**Table of Young's modulus, lattice parameter a and Debye temperature for crystals of space group I4mm that contain nitrogen**

For 8 crystals of space group I4mm that contain nitrogen, the Young's modulus, lattice parameter a and Debye temperature were calculated with PBEsol, using Quantum ESPRESSO, and are collected in the following table.

```
crystal   Young's modulus (GPa)  a (Å)  elastic Debye temperature (K)
ZrHfN2O                   112.9   3.98                            338
HfTiN2O                   120.3   3.87                            370
YScInN3                   272.9   3.30                            589
ScAlGaN3                  381.1   3.04                            845
Hf2NbCN2                  445.1   3.17                            569
ZrHf2C2N                  475.6   3.25                            605
Hf2NbC2N                  482.6   3.19                            600
Ti2NbCN2                  491.2   3.04                            860
```

A tendency can be seen for the Debye temperature to be lower where the lattice parameter a is larger. Against this tendency, ZrHf2C2N has a larger lattice parameter a than Hf2NbCN2 (3.25 Å against 3.17 Å) and still a higher Debye temperature (605 K against 569 K). It cannot be concluded from these calculations that all of the crystals can be made. Some of them have so far existed only on paper.